Listed are 7 crystals of space group Pm that contain platinum and their volume per atom, maximum atomic spin moment, formation energy and density. The calculations used PBEsol and were carried out in VASP.

```
crystal         volume per atom (Å³)  max. spin moment of an atom (μB)  formation energy (eV/atom)  density (g/cm³)
Fe3CoNi6Pt2                   11.454                             2.743                     −0.0859             11.7
CoPd3Pt2Si3                   13.726                             0.910                     −0.6098             11.5
Fe3Co3Ni3Pd2Pt                11.821                             2.764                      0.0026             10.9
Fe3PtB4                        8.412                             1.355                     −0.3014             10.0
V2NiPt5Si8                    14.205                             0.889                     −0.6017              9.9
CoPtRu2Si4                    13.177                             0.224                     −0.6657              9.0
V2CoPtSi4                     13.054                             0.275                     −0.4846              7.4
```

The volume per atom ranges from 8.412 Å³ for Fe3PtB4 to 14.205 Å³ for V2NiPt5Si8. Where the formation energy is higher, the volume per atom is mostly smaller. Compare Fe3Co3Ni3Pd2Pt with Fe3PtB4. With 0.0026 eV/atom against −0.3014 eV/atom, Fe3Co3Ni3Pd2Pt has the higher formation energy. Its volume per atom, however, is larger, at 11.821 Å³ against 8.412 Å³. Taken as a group, the 3 crystals that contain iron have a mean volume per atom of 10.562 Å³. The remaining crystals have a mean of 13.540 Å³.